This table contains calculated values of maximum shift of a host atom and maximum gap near the Fermi level for 6 oxygen interstitials in crystals that contain germanium. The calculations used PBE and were carried out in VASP 6.6.1.

```
crystal,crystal structure,defect,max. shift of a host atom (Å),max. gap near the Fermi level (eV)
Mg2SiGeO6,R3,"O interstitial, cell of 41 atoms",0.83,3.798
Mg4SiGeO8,P3m1,"O interstitial, cell of 29 atoms",0.87,3.056
Si2GeSnO8,C2,"O interstitial, cell of 25 atoms",0.70,2.491
GeSe2,I-42d,"O interstitial, cell of 25 atoms",0.66,1.479
Li6MoGeO8,P2,"O interstitial, cell of 33 atoms",0.65,1.238
Si11Ge,Pmm2,"O interstitial, cell of 25 atoms",0.45,0.616
```

The largest maximum shift of a host atom in the table belongs to the O interstitial in Mg4SiGeO8 (0.87 Å), the smallest to the O interstitial in Si11Ge (0.45 Å). The data show a tendency for a larger maximum shift of a host atom to go with a larger maximum gap near the Fermi level. Compare the O interstitial in Mg4SiGeO8 (maximum shift of a host atom 0.87 Å, maximum gap near the Fermi level 3.056 eV) with the O interstitial in Mg2SiGeO6 (maximum shift of a host atom 0.83 Å, maximum gap near the Fermi level 3.798 eV). Here the crystal with the larger maximum shift of a host atom has the smaller maximum gap near the Fermi level.